Using PySCF 2.15.1 at the PBE0 level, the band gaps were obtained for 16 crystals that contain nitrogen. They are listed below. Structural relaxation had been carried out beforehand with PBEsol. The mean atomic mass column is obtained from the formula, not from the calculations.

| crystal | mean atomic mass (u) | band gap (eV) |
|---|---|---|
| AlN (wurtzite) | 20.5 | 6.425 |
| AlBN2 (P3m1) | 16.5 | 6.293 |
| AlN (zinc blende) | 20.5 | 5.272 |
| ScAl2GaN4 (P3m1) | 28.1 | 4.819 |
| ScAl2InN4 (P3m1) | 33.7 | 3.577 |
| YScAlInN4 (Cm) | 41.5 | 3.131 |
| ScInBN3 (P3m1) | 35.4 | 2.965 |
| Li3N (P6/mmm) | 8.7 | 2.729 |
| YGaN2 (P3m1) | 46.7 | 2.712 |
| ScAlN2 (P4/mmm) | 25.0 | 2.484 |
| AlB2PN2 (P3m1) | 17.9 | 2.323 |
| GaN (rock salt) | 41.9 | 2.216 |
| InBPN (P3m1) | 42.7 | 1.392 |
| ZnGeN2 (P3m1) | 41.5 | 1.049 |
| Ga2PN (P-4m2) | 46.1 | 1.025 |
| In3P2N (P3m1) | 70.1 | 0.000 |

AlN (wurtzite) has the largest band gap in the table (6.425 eV) and In3P2N the smallest (0.000 eV). On the whole, the band gap is smaller where the mean atomic mass is higher. Compare ScAl2InN4 with AlB2PN2: the mean atomic mass is 33.7 u and 17.9 u respectively, so ScAl2InN4 has the higher mean atomic mass, yet its band gap is larger (3.577 eV against 2.323 eV). For the 8 crystals that contain aluminium, the mean band gap is 4.290 eV. The remaining crystals give 1.761 eV.